### Crystals with the Heusler structure that contain silicon compared by degree of spin polarisation near the Fermi level and minimum optical phonon frequency

Using PBEsol in VASP 6.6.1, degree of spin polarisation near the Fermi level and minimum optical phonon frequency were calculated for 11 crystals with the Heusler structure that contain silicon, and the table gives the results.

```
crystal  degree of spin polarisation (%)  min. optical phonon at Γ (cm⁻¹)
MnFe2Si                               98                              252
MnCo2Si                               97                              265
MnRu2Si                               94                              212
Fe2ReSi                               65                              178
MnGa2Si                               64                              −73
Co2RuSi                               55                              164
Co2NiSi                               54                              188
CoNi2Si                               53                              186
Co2ReSi                               46                             −105
MnAg2Si                               28                              118
Ru2ReSi                               21                              −48
```

Of the crystals in the table, MnCo2Si has the highest minimum optical phonon frequency, 265 cm⁻¹, and Co2ReSi the lowest minimum optical phonon frequency, −105 cm⁻¹. In most cases, the degree of spin polarisation near the Fermi level is higher where the minimum optical phonon frequency is higher. Compare CoNi2Si with MnGa2Si: CoNi2Si has the higher minimum optical phonon frequency, 186 cm⁻¹ against −73 cm⁻¹, and still its degree of spin polarisation near the Fermi level (53 %) is lower than that of MnGa2Si (64 %). On average, the minimum optical phonon frequency is 8 cm⁻¹ for the 3 crystals that contain rhenium and 164 cm⁻¹ for the others. In the phonon table, a negative frequency stands for an imaginary one. Any such entry means that the structure is not stable in this form.